I calculated the density and maximum zone-centre phonon frequency without LO shift of 21 crystals of three elements with MACE-MPA-0, using MACE, and collected the results in the following table.

```
crystal                     density (g/cm³)  max. phonon at Γ, no LO shift (cm⁻¹)
CsSnCl3 (cubic perovskite)             3.34                                 73.61
NaAuTe (P6_3/mmc)                      6.86                                141.09
SrMnIn2 (I4/mmm)                       5.78                                155.29
PdMoGe (P4/nmm)                        9.65                                173.29
Ge5SeS4 (Immm)                         4.56                                236.58
Ti2Co5Ir (Amm2)                        9.84                                242.57
Ni2PdPt (Cmmm)                        13.09                                245.97
NaGaSi (P4/nmm)                        3.20                                249.62
KLuS2 (R-3m)                           4.60                                271.76
Ti2Al5Ru (P4/mmm)                      4.48                                328.33
GaInS2 (I222)                          4.25                                340.35
Nb2Al3Co3 (P-4m2)                      6.65                                371.24
PdPt3Si2 (Amm2)                       13.97                                382.96
Al2B3Sb5 (C2)                          5.15                                431.54
BaAu2O2 (I4_1/amd)                     9.68                                497.53
TiMoC (P3m1)                           7.00                                503.42
Zn6CdO7 (Imm2)                         5.64                                513.76
MgCd2N2 (I4/mmm)                       6.04                                623.53
HfSn3O8 (R-3)                          7.97                                653.13
AlWN2 (P3m1)                           8.90                                654.93
LiCu3O8 (Amm2)                         3.95                                777.04
```

Within this set of crystals, density and maximum zone-centre phonon frequency without LO shift showed no clear connection.